Density, effective electron mass and volume per atom results for crystals that contain gallium

For 17 crystals that contain gallium, the density, effective electron mass and volume per atom were calculated at the r2SCAN level in the unnamed plane-wave code. The results are tabulated below.

```
crystal             density (g/cm³)  electron mass (mₑ)  volume per atom (Å³)
Ti2GaNi2P (R3m)                6.09                1.01                 14.26
BaZrGa2O6 (P4/mmm)             6.82                0.68                 11.30
GaBO3 (R-3c)                   4.98                0.57                  8.57
ScAlGa2O6 (R3)                 5.21                0.39                  9.80
Lu3GaO6 (R3)                   9.19                0.38                 12.48
ScAlGa2O6 (P-6m2)              4.84                0.30                 10.55
ScGa11Ge6O30 (P1)              5.36                0.30                 11.15
AlGa2InO6 (Cm)                 5.68                0.28                 11.04
Y3GaN4 (P-43m)                 4.97                0.28                 16.38
Sc3Ga5N8 (P3m1)                4.94                0.23                 12.51
AlGa2N3 (Imm2)                 5.22                0.23                 11.05
Al5GaAs3P2N (Cm)               3.54                0.16                 19.76
Ga2Cu2SeS3 (C2)                4.74                0.15                 19.35
Sc2AlGa3As6 (P31m)             4.32                0.10                 24.82
GaInN2 (Pmn2_1)                6.62                0.08                 13.34
Al3Ga2InSb6 (Pm)               4.89                0.08                 30.15
GaIn2AsP2 (Cc)                 4.91                0.07                 24.60
```

The largest volume per atom in the table belonged to Al3Ga2InSb6, at 30.15 Å³, and the smallest to GaBO3, at 8.57 Å³. As a rule, where the volume per atom was larger, the effective electron mass was smaller. Ti2GaNi2P and AlGa2InO6 went against this trend. Ti2GaNi2P had the larger volume per atom of the two (14.26 Å³ against 11.04 Å³), yet its effective electron mass was larger: 1.01 mₑ against 0.28 mₑ. Another departure from the tendency was recorded for BaZrGa2O6 against ScAlGa2O6 (P-6m2). Although BaZrGa2O6 had the larger volume per atom of the two (11.30 Å³ versus 10.55 Å³), its effective electron mass was larger than that of ScAlGa2O6 (P-6m2) (0.68 mₑ versus 0.30 mₑ). BaZrGa2O6 and ScGa11Ge6O30 had nearly the same volume per atom (11.30 Å³ and 11.15 Å³) but clearly different effective electron mass: 0.68 mₑ against 0.30 mₑ. Averaged over the 3 crystals that contain arsenic, the volume per atom was 23.06 Å³. For the rest it was 13.71 Å³.